The table below holds mean nearest-neighbour distance and band gap for 6 films with (11-20) faces. All values were calculated with PBE using SIESTA.

\begin{tabular}{lrrrr}
\hline
crystal & crystal structure & film & mean nearest-neighbour distance (Å) & band gap (eV) \\
\hline
CdS(11-20) & wurtzite & 6.2 Å & 2.5151 & 2.192 \\
GaInN2(11-20) & – & 7 Å, Ga at the surface & 1.9646 & 0.988 \\
Bi(11-20) & R-3m & 6.9 Å & 2.9756 & 0.216 \\
Ti2O(11-20) & CdI2 type & 6.0 Å & 2.0377 & 0.000 \\
SrLa(11-20) & WC type & 3.9 Å & 3.7740 & 0.000 \\
Ag2F(11-20) & CdI2 type & 6.1 Å & 2.4552 & 0.000 \\
\hline
\end{tabular}

Band gap and mean nearest-neighbour distance show no consistent trend here.